## Lattice parameter a and density of states near the Fermi level of crystals of space group P-4m2 that contain selenium

For 10 crystals of space group P-4m2 that contain selenium, we calculated the lattice parameter a and density of states near the Fermi level with PBEsol, using GPAW 26.7.0. The results are collected in the table below.

| crystal | a (Å) | DOS within 0.2 eV of the Fermi level (states/eV per atom) |
|---|---|---|
| Li2CoSe2 | 3.979 | 0.53 |
| Li2NbSe2 | 4.131 | 0.73 |
| Li2CrSe2 | 4.148 | 0.42 |
| Li2VSe2 | 4.176 | 0.46 |
| HfSiSe4 | 4.395 | 0.17 |
| CuAsSe2 | 4.402 | 0.36 |
| ZrTiSe4 | 4.499 | 0.13 |
| HfSnSe4 | 4.554 | 0.20 |
| ZrSnSe4 | 4.576 | 0.21 |
| LaNbSe4 | 4.599 | 0.29 |

The lattice parameter a and the density of states near the Fermi level broadly move in opposite directions: a larger lattice parameter a usually goes with a lower density of states near the Fermi level. An example that departs from the trend is LaNbSe4. Its lattice parameter a of 4.599 Å lies above the 4.395 Å of HfSiSe4, yet its density of states near the Fermi level is higher: 0.29 states/eV per atom against 0.17 states/eV per atom. Averaged over the 4 crystals that contain lithium, the lattice parameter a is 4.109 Å. For the remaining crystals, the average is 4.504 Å.